**Density, mean nearest-neighbour distance and band gap in a set of crystals that contain calcium**

The following table contains calculated values: the density, mean nearest-neighbour distance and band gap of 15 crystals that contain calcium, obtained with AM05 in VASP. Unlike the other columns, the mean atomic mass is not calculated but taken from the formula. Calculations such as these say nothing about whether each crystal can be made, and some of the crystals exist only on paper.

```json
[
  {"crystal": "CaMgF4 (P4/mmm)", "density (g/cm³)": 3.301, "mean nearest-neighbour distance (Å)": 2.22, "band gap (eV)": 6.37, "mean atomic mass (u)": 23},
  {"crystal": "CaO (rock salt)", "density (g/cm³)": 3.408, "mean nearest-neighbour distance (Å)": 2.39, "band gap (eV)": 3.58, "mean atomic mass (u)": 28},
  {"crystal": "SrCaO2 (P4/mmm)", "density (g/cm³)": 4.277, "mean nearest-neighbour distance (Å)": 2.49, "band gap (eV)": 3.26, "mean atomic mass (u)": 40},
  {"crystal": "CaSnBi2O6 (R-3)", "density (g/cm³)": 7.411, "mean nearest-neighbour distance (Å)": 2.16, "band gap (eV)": 2.81, "mean atomic mass (u)": 67},
  {"crystal": "CaZrAl2O6 (P4/mmm)", "density (g/cm³)": 4.800, "mean nearest-neighbour distance (Å)": 1.97, "band gap (eV)": 1.76, "mean atomic mass (u)": 28},
  {"crystal": "BaCaZrTiO6 (P4mm)", "density (g/cm³)": 5.048, "mean nearest-neighbour distance (Å)": 2.07, "band gap (eV)": 1.54, "mean atomic mass (u)": 41},
  {"crystal": "CaSiAs2 (I-42d)", "density (g/cm³)": 3.838, "mean nearest-neighbour distance (Å)": 2.49, "band gap (eV)": 0.72, "mean atomic mass (u)": 55},
  {"crystal": "CaAsO3 (Fm-3m)", "density (g/cm³)": 4.635, "mean nearest-neighbour distance (Å)": 2.05, "band gap (eV)": 0.41, "mean atomic mass (u)": 33},
  {"crystal": "CaLi (CsCl type)", "density (g/cm³)": 1.251, "mean nearest-neighbour distance (Å)": 3.44, "band gap (eV)": 0.00, "mean atomic mass (u)": 24},
  {"crystal": "CaLiPb (P-6m2)", "density (g/cm³)": 5.510, "mean nearest-neighbour distance (Å)": 3.01, "band gap (eV)": 0.00, "mean atomic mass (u)": 85},
  {"crystal": "CaZn2Si2 (P4/nmm)", "density (g/cm³)": 4.296, "mean nearest-neighbour distance (Å)": 2.57, "band gap (eV)": 0.00, "mean atomic mass (u)": 45},
  {"crystal": "CaLiSn (P-6m2)", "density (g/cm³)": 3.739, "mean nearest-neighbour distance (Å)": 2.97, "band gap (eV)": 0.00, "mean atomic mass (u)": 55},
  {"crystal": "CaZn2Ge2 (P4/nmm)", "density (g/cm³)": 5.558, "mean nearest-neighbour distance (Å)": 2.63, "band gap (eV)": 0.00, "mean atomic mass (u)": 63},
  {"crystal": "Ca6SiBiN2 (Fm-3m)", "density (g/cm³)": 3.786, "mean nearest-neighbour distance (Å)": 2.60, "band gap (eV)": 0.00, "mean atomic mass (u)": 51},
  {"crystal": "CaIrSi3 (I4mm)", "density (g/cm³)": 6.171, "mean nearest-neighbour distance (Å)": 2.49, "band gap (eV)": 0.00, "mean atomic mass (u)": 63}
]
```

Of the crystals in the table, 3 contain lithium. Their mean band gap is 0.00 eV, and that of the others 1.70 eV. A tendency can be seen in the table: a larger band gap mostly comes with a smaller mean nearest-neighbour distance. An exception is SrCaO2. Its band gap of 3.26 eV exceeds the 0.41 eV of CaAsO3, but its mean nearest-neighbour distance, 2.49 Å, is larger than that of CaAsO3, 2.05 Å.